This table holds 10 crystals that contain copper. Its columns give the bulk modulus, Young's modulus and minimum optical phonon frequency. All values came from SevenNet-l3i5 calculations in SevenNet.

```
crystal	structure	bulk modulus (GPa)	Young's modulus (GPa)	min. optical phonon at Γ (cm⁻¹)
Mn2Cu2BiAs	P4mm	53	65	56.16
Cd3CuSn2O8	Pm	116	98	49.54
GaCuO2	P3m1	114	61	54.33
Sr2CuAuO4	C2/m	79	82	59.51
CuAu3Sn4	C2/m	71	44	31.08
Cu2HgSnSe4	I-4	53	44	40.48
Ta2CuPt	P4/mmm	189	100	76.13
KCuAs	P6_3/mmc	32	35	38.44
Mg2ZnCuO4	P4mm	161	170	111.71
Al2NiCu2	R3m	151	126	69.63
```

The highest minimum optical phonon frequency belonged to Mg2ZnCuO4. It came to 111.71 cm⁻¹. The lowest belonged to CuAu3Sn4, at 31.08 cm⁻¹. We saw a tendency in the table. Where the minimum optical phonon frequency was higher, the Young's modulus was mostly higher too. Compare Mn2Cu2BiAs with Cd3CuSn2O8. The minimum optical phonon frequency of Mn2Cu2BiAs was 56.16 cm⁻¹, that of Cd3CuSn2O8 was 49.54 cm⁻¹. The Young's modulus came to 65 GPa and 98 GPa. So the Young's modulus of Mn2Cu2BiAs was lower, against the tendency. The mean minimum optical phonon frequency was 40.37 cm⁻¹ for the 3 crystals that contain tin. It was 66.56 cm⁻¹ for all other crystals. Not all of these crystals are known to be makeable. Some exist only as calculations.